## Table of band gap and formation energy for crystals of space group Fm-3m

Listed below are 9 crystals of space group Fm-3m together with their band gap and formation energy, as obtained from calculations with optB88-vdW in CP2K 2026.2.

| crystal | band gap (eV) | formation energy (eV/atom) |
|---|---|---|
| K3Ba | 0.00 | 0.1043 |
| Ta3Nb | 0.00 | 0.0042 |
| TaNb3 | 0.00 | −0.0015 |
| La6AlInN2 | 0.00 | −0.9009 |
| Cs2AuSbCl6 | 0.21 | −1.4230 |
| Cs2AgSbCl6 | 1.33 | −1.5542 |
| Cs2SnBr6 | 0.83 | −1.6282 |
| Cs2SnCl6 | 2.12 | −1.7850 |
| Cs2LiBiCl6 | 3.54 | −1.8915 |

Ordering the crystals by band gap shows that the formation energy mostly runs the other way. Those with a larger band gap usually have a lower formation energy. The trend does not hold for all pairs. The band gap of Cs2AgSbCl6 is larger than that of Cs2SnBr6 (1.33 eV against 0.83 eV), but its formation energy is higher (−1.5542 eV/atom against −1.6282 eV/atom).